# Calculated maximum atomic spin moments for crystals that contain ruthenium

This table collects 18 crystals that contain ruthenium. Their maximum atomic spin moments were calculated with SIESTA at the LDA level. We started from structures that had been relaxed with PBE. Keep in mind that the mean atomic mass comes from the chemical formula, not from the calculations.

```
crystal      structure  mean atomic mass (u)  max. spin moment of an atom (μB)
CoRu              Cmmm                    80                              1.55
BaRu2PbO6         Imm2                    64                              0.98
Fe4PdRu           Cmme                    72                              2.75
Sr2RuSnO6         I4/m                    49                              1.33
Co2IrRu         P4/mmm                   103                              0.63
MnRuAs           P-62m                    77                              3.64
ZnFeRuGe        I4/mmm                    74                              1.62
Sr2RuSnO6        Fm-3m                    49                              1.30
Sr2RuO4         I4/mmm                    49                              0.00
Ba2TiRuO6       P4/mmm                    52                              0.09
TiRuO4            Cmmm                    35                              0.63
MnFe2Ni7Ru2       Pmmm                    65                              2.65
Ti2IrRuO8         Cmm2                    43                              0.00
NiPt2RuSi4          Pm                    83                              0.00
HfRuPb2O6       P4/mmm                    79                              0.20
Zn2Fe3RuGe2       I4mm                    68                              1.65
SrCaRu2O6        I-42m                    43                              0.96
MnCo2RuGe2       P-3m1                    70                              3.00
```

- In this table, mean atomic mass and maximum atomic spin moment do not appear to be related in any clear way.
- For BaRu2PbO6 and MnFe2Ni7Ru2 the mean atomic mass is almost the same (64 u versus 65 u), yet the maximum atomic spin moment of BaRu2PbO6 is 0.98 μB and that of MnFe2Ni7Ru2 is 2.65 μB.
- The mean maximum atomic spin moment is 3.10 μB for the 3 crystals that contain manganese and 0.91 μB for all the others.